On the formation energy, effective hole mass and band gap of crystals of 5 elements

Calculations with VASP at the PBEsol level furnish the formation energy, effective hole mass and band gap of the 8 crystals of 5 elements collected in the following table. The column giving the mean atomic mass is derived from the formula, not from the calculations.

\begin{tabular}{lrrrrr}
\hline
crystal & structure & formation energy (eV/atom) & hole mass (mₑ) & band gap (eV) & mean atomic mass (u) \\
\hline
AlGa10InAs2P10 & P1 & -0.2306 & 0.2 & 0.476 & 54 \\
Al6GaInAs2P6 & Cm & -0.4604 & 0.3 & 1.291 & 43 \\
Zr3Mn3Ir3Si2Ge & Imm2 & -0.5400 & 0.3 & 0.477 & 95 \\
CsRbAgAsCl6 & F-43m & -1.2490 & 0.4 & 1.015 & 61 \\
Li2AlGaTe2Se2 & P1 & -0.7854 & 0.4 & 2.005 & 65 \\
Y2Sc3Al3InN9 & P31m & -1.4386 & 0.5 & 0.961 & 35 \\
HfSiGeSnO8 & Pmmm & -2.3201 & 1.9 & 1.409 & 44 \\
NaLiTaNbO6 & C2 & -2.6457 & 1.9 & 3.910 & 40 \\
\hline
\end{tabular}

No crystal in the table exceeds NaLiTaNbO6 in band gap (3.910 eV), and none falls below AlGa10InAs2P10 (0.476 eV). In most cases, the crystal with the larger band gap of a given pair is also the one with the larger effective hole mass. The tendency does not hold for Al6GaInAs2P6 and Y2Sc3Al3InN9. Although the band gap of Al6GaInAs2P6 is larger (1.291 eV as against 0.961 eV), its effective hole mass of 0.3 mₑ is smaller than the 0.5 mₑ of Y2Sc3Al3InN9.